**The bulk modulus, mean nearest-neighbour distance and Young's modulus of crystals of space group Im-3m**

The following table gives calculated values for 18 crystals of space group Im-3m: the bulk modulus, mean nearest-neighbour distance and Young's modulus, obtained with SevenNet-l3i5 in SevenNet 0.13.0. The mean atomic mass in the table is fixed by the formula of each crystal, so no calculation is needed for it.

| crystal | mean atomic mass (u) | bulk modulus (GPa) | mean nearest-neighbour distance (Å) | Young's modulus (GPa) |
|---|---|---|---|---|
| Cs3KBr4 | 95 | 14 | 3.7476 | 16.51 |
| CsK3Br4 | 71 | 15 | 3.6018 | 17.41 |
| Y4In3Cu | 95 | 61 | 3.2224 | 46.49 |
| Te3Se | 115 | 58 | 3.1019 | 24.82 |
| Mg4Ag3Au | 77 | 66 | 2.8832 | 35.34 |
| Mg4AgAu3 | 100 | 78 | 2.8688 | 29.18 |
| Cd7Pd3 | 111 | 65 | 2.8046 | 29.18 |
| Ti3Ru5 | 81 | 250 | 2.6638 | 186.66 |
| Al7Pd3 | 51 | 121 | 2.5861 | 68.22 |
| Fe5Mo3 | 71 | 234 | 2.5370 | 208.59 |
| Zr4Ni7Ge6 | 71 | 155 | 2.5194 | 158.42 |
| Ti3Co5 | 55 | 165 | 2.5169 | 108.46 |
| Mn3AlNi4 | 53 | 162 | 2.5155 | 107.44 |
| MnAl3Ni4 | 46 | 164 | 2.4985 | 98.01 |
| Fe7Ru | 61 | 138 | 2.4724 | 151.01 |
| Ba4Zr3HfO12 | 60 | 151 | 2.2905 | 226.57 |
| Y3AlF12 | 33 | 81 | 2.0221 | 80.97 |
| YAl3F12 | 25 | 104 | 1.8282 | 121.43 |

- The mean atomic mass mostly follows the mean nearest-neighbour distance: crystals with a larger mean nearest-neighbour distance generally show a higher mean atomic mass.
- Compare CsK3Br4 with Cd7Pd3: the mean nearest-neighbour distance is larger for CsK3Br4 (3.6018 Å) than for Cd7Pd3 (2.8046 Å), while the mean atomic mass of CsK3Br4 (71 u) is lower than that of Cd7Pd3 (111 u). This is an exception to the tendency.
- The tendency is broken once more by Al7Pd3 and Fe7Ru. For Al7Pd3 we find a mean nearest-neighbour distance of 2.5861 Å, and for Fe7Ru one of 2.4724 Å, so Al7Pd3 has the larger mean nearest-neighbour distance. Its mean atomic mass, however, is 51 u and therefore lower than the 61 u found for Fe7Ru.
- With 3.7476 Å, the mean nearest-neighbour distance of Cs3KBr4 is the largest in the table. The mean nearest-neighbour distance of YAl3F12, 1.8282 Å, is the smallest.